The table below gives calculated density and volume per atom for 19 crystals that contain silicon, obtained with rigid-ion Morse as implemented in LAMMPS.

| crystal | structure | density (g/cm³) | volume per atom (Å³) |
|---|---|---|---|
| SiO2 | P2_13 | 2.3 | 14.2 |
| SiGeO4 | P6_3mc | 2.4 | 18.9 |
| CaSiO3 | cubic perovskite | 4.0 | 9.7 |
| ZrSiO4 | Cmc2_1 | 2.1 | 24.4 |
| TiSi3O8 | P-3m1 | 2.0 | 18.4 |
| ZnSiO3 | Cm | 4.7 | 10.0 |
| ZrSi4GeSn2O16 | Fmmm | 5.3 | 10.0 |
| Si3SnO8 | Imm2 | 4.9 | 9.3 |
| Zr2SiGeO8 | P3 | 2.2 | 25.4 |
| Mg2SiO4 | I-42d | 2.9 | 11.6 |
| SiGe3O8 | Cmmm | 5.7 | 9.1 |
| Al2SiSnO7 | Cm | 4.3 | 11.1 |
| SiO2 | P4_12_12 | 2.5 | 13.3 |
| Mg2SiO4 | P6_3mc | 3.0 | 11.1 |
| ZrSi3O8 | P3 | 2.2 | 18.9 |
| ZrTiSiSnO8 | I-4m2 | 4.8 | 12.0 |
| Li2MgSiO4 | P-3m1 | 2.4 | 11.1 |
| Ca2TiSiO6 | P4/mmm | 4.0 | 10.5 |
| TiZn4SiO8 | F-43m | 5.5 | 10.0 |

Sorting the table by volume per atom shows that the density is mostly lower where the volume per atom is larger, though not in every case. ZrTiSiSnO8 and CaSiO3 go against this tendency. The volume per atom of ZrTiSiSnO8 is larger (12.0 Å³ compared with 9.7 Å³), but its density, at 4.8 g/cm³, is higher than the 4.0 g/cm³ of CaSiO3. The mean atomic mass of ZrTiSiSnO8 is 34 u, compared with 23 u for CaSiO3. That difference outweighs the larger volume per atom of ZrTiSiSnO8, which is why ZrTiSiSnO8 ends up the denser of the two. The same holds for Zr2SiGeO8 compared with TiSi3O8: although the volume per atom of Zr2SiGeO8 (25.4 Å³) is larger than that of TiSi3O8 (18.4 Å³), the density of Zr2SiGeO8 is higher, at 2.2 g/cm³ against 2.0 g/cm³. Zr2SiGeO8 is denser than TiSi3O8 although it has the larger volume per atom, because its atoms are heavier on average: 34 u against 22 u. Of the crystals listed, TiSi3O8 has the lowest density (2.0 g/cm³) and SiGe3O8 the highest (5.7 g/cm³).